## Band gap, ionisation energy and electron affinity for films with (11-20) faces

Calculated values (PBE+D3(BJ), CP2K) of the band gap, ionisation energy and electron affinity are listed for 7 films with (11-20) faces. The geometries used here come from a relaxation with r2SCAN.

| crystal | crystal structure | film | band gap (eV) | ionisation energy (eV) | electron affinity (eV) |
|---|---|---|---|---|---|
| MgSe(11-20) | wurtzite | 8.4 Å | 2.90 | 6.3 | 3.361 |
| Mg2Hg2SeS3(11-20) | R3m | 8.4 Å | 1.66 | 6.1 | 4.397 |
| Cd3Hg2Se2S3(11-20) | R3m | 6.4 Å | 1.32 | 5.5 | 4.192 |
| AlGa2AsP2(11-20) | P3m1 | 7.9 Å | 1.25 | 5.4 | 4.182 |
| Cd2Hg2Te3Se(11-20) | R3m | 4.6 Å | 1.76 | 5.3 | 3.493 |
| AlGa4As5(11-20) | R3m | 6.0 Å | 0.32 | 5.0 | 4.634 |
| Ga2SbAs(11-20) | P3m1 | 8.4 Å | 1.11 | 4.9 | 3.818 |

In most cases, the crystal with the higher ionisation energy also has the larger band gap. An exception: the ionisation energy of Cd3Hg2Se2S3(11-20) is higher than that of Cd2Hg2Te3Se(11-20) (5.5 eV against 5.3 eV), but its band gap is smaller (1.32 eV against 1.76 eV). The 4 crystals that contain selenium have a mean band gap of 1.91 eV, the others one of 0.89 eV. The largest band gap belongs to MgSe(11-20), at 2.90 eV. The smallest belongs to AlGa4As5(11-20), at 0.32 eV.